Below you find the volume per atom, density of states near the Fermi level and formation energy of 10 crystals of space group Imma. None of these values were measured. They were calculated with PBEsol in GPAW 26.7.0.

| crystal | volume per atom (Å³) | DOS within 0.2 eV of the Fermi level (states/eV per atom) | formation energy (eV/atom) |
|---|---|---|---|
| ZrVW | 17.054 | 1.168 | −0.084 |
| ZrTaW | 18.875 | 1.086 | −0.063 |
| WS3 | 18.808 | 0.551 | −0.320 |
| YVO3 | 11.088 | 0.536 | −2.949 |
| CaZn2 | 20.054 | 0.522 | −0.274 |
| WMo | 15.498 | 0.520 | −0.010 |
| MgZnNi | 14.030 | 0.436 | −0.272 |
| LiAuIr | 17.372 | 0.403 | 0.029 |
| AlGaTe3 | 27.540 | 0.291 | −0.155 |
| AlCuAg | 15.269 | 0.257 | 0.061 |

The volume per atom does not rise or fall in any clear way with the density of states near the Fermi level. For these crystals, the two seem unrelated. The volume per atom is largest for AlGaTe3. Its value is 27.540 Å³. The volume per atom is smallest for YVO3. Its value is 11.088 Å³.